Films with (001) faces: mean nearest-neighbour distance, work function and surface energy

Below you will find 8 films with (001) faces, each with its mean nearest-neighbour distance, work function and surface energy. These numbers were calculated, not measured: the method is r2SCAN, and the program is the unnamed code.

| crystal | crystal structure | film | mean nearest-neighbour distance (Å) | work function (eV) | surface energy (J/m²) |
|---|---|---|---|---|---|
| Co2MoB4(001) | Immm | 18.5 Å | 1.924 | 5.05 | 2.5 |
| NiSbS(001) | P2_13 | 11.7 Å | 2.382 | 4.80 | 0.5 |
| NiGe(001) | Pnma | 8.6 Å | 2.335 | 4.62 | 1.6 |
| Al(001) | fcc | 16.1 Å | 2.803 | 4.24 | 1.1 |
| Al5Ag(001) | P2/m | 6.9 Å | 2.833 | 4.10 | 0.9 |
| ThSb(001) | rock salt | 15.7 Å | 3.137 | 3.42 | 0.7 |
| Ta4NbC4(001) | I4/m | 4.4 Å | 2.149 | 3.42 | 2.1 |
| HfTi4N4(001) | I4/m | 8.4 Å | 2.049 | 2.76 | 1.6 |

The largest mean nearest-neighbour distance belongs to ThSb(001) (3.137 Å), and the smallest to Co2MoB4(001) (1.924 Å). Crystals with a larger mean nearest-neighbour distance mostly have a lower surface energy. Here is one case that does not fit: the mean nearest-neighbour distance is 2.833 Å for Al5Ag(001) and 2.382 Å for NiSbS(001), while the surface energy is 0.9 J/m² for Al5Ag(001) and 0.5 J/m² for NiSbS(001), so Al5Ag(001) has the higher surface energy of the two.